The table below lists the surface energy and mean nearest-neighbour distance of 11 films that contain vanadium, calculated with PBEsol in Quantum ESPRESSO.

```
crystal,crystal structure,film,surface energy (J/m²),mean nearest-neighbour distance (Å)
VGe2B(11-20),P3m1,7.2 Å,0.315,2.10
VWMoSi6(100),Fmm2,6.7 Å,2.431,2.52
Ti4VN5(001),Immm,14.8 Å,2.983,2.04
TiVN2(110),P4/mmm,4.1 Å,1.333,2.02
VSi2(0001),P6_222,10.6 Å,2.430,2.47
VCoSi(100),Pnma,8.8 Å,3.479,2.31
VAlC2(10-10),P6_3mc,8.5 Å,1.846,1.93
NbVO4(100),I-4m2,7.7 Å,0.770,1.90
VSiC2(11-20),P3m1,4.7 Å,2.449,1.84
ScVB2(010),P2_1/m,7.6 Å,2.906,2.00
TiTaVC3(110),I4mm,8.6 Å,1.601,2.05
```

The mean nearest-neighbour distance and the surface energy show no clear relation in this table. With almost equal mean nearest-neighbour distance, 2.02 Å for TiVN2(110) and 2.00 Å for ScVB2(010), the two differ clearly in surface energy: 1.333 J/m² against 2.906 J/m².